### Calculated minimum direct gap and effective electron mass of crystals that contain strontium

We calculated the minimum direct gap and effective electron mass of 10 crystals that contain strontium with LDA (VWN), using FLEUR. The values are collected below. The geometries used here were relaxed with PBEsol in a separate step. The mean atomic mass is not a calculated result. It follows from the formula.

```
crystal           structure  minimum direct gap (eV)  mean atomic mass (u)  electron mass (mₑ)
SrTe              rock salt                     2.31                107.61               0.337
SrIF                 P4/nmm                     4.15                 77.84               0.288
SrZrTeO2             P4/mmm                     1.81                 67.69               0.280
SrHfO3                  R3m                     3.86                 62.82               0.478
SrS               rock salt                     2.70                 59.84               0.396
SrO               rock salt                     3.23                 51.81               0.500
SrSnO3     cubic perovskite                     2.09                 50.87               0.196
Sr2ZrSnO6              I4/m                     4.04                 48.12               0.510
SrClF                P4/nmm                     5.59                 47.36               0.542
SrTiO3     cubic perovskite                     2.13                 36.70               0.533
```

Sorting by mean atomic mass roughly reverses the order by effective electron mass: a higher mean atomic mass mostly goes with a smaller effective electron mass. SrTe and SrSnO3 break the pattern. SrTe has the higher mean atomic mass, 107.61 u to 50.87 u, but its effective electron mass is larger, 0.337 mₑ to 0.196 mₑ. Of all entries, SrClF reaches the largest effective electron mass with 0.542 mₑ, while SrSnO3 stays at 0.196 mₑ, the smallest value listed. SrO and SrSnO3 have nearly the same mean atomic mass (51.81 u and 50.87 u) but clearly different effective electron masses (0.500 mₑ and 0.196 mₑ).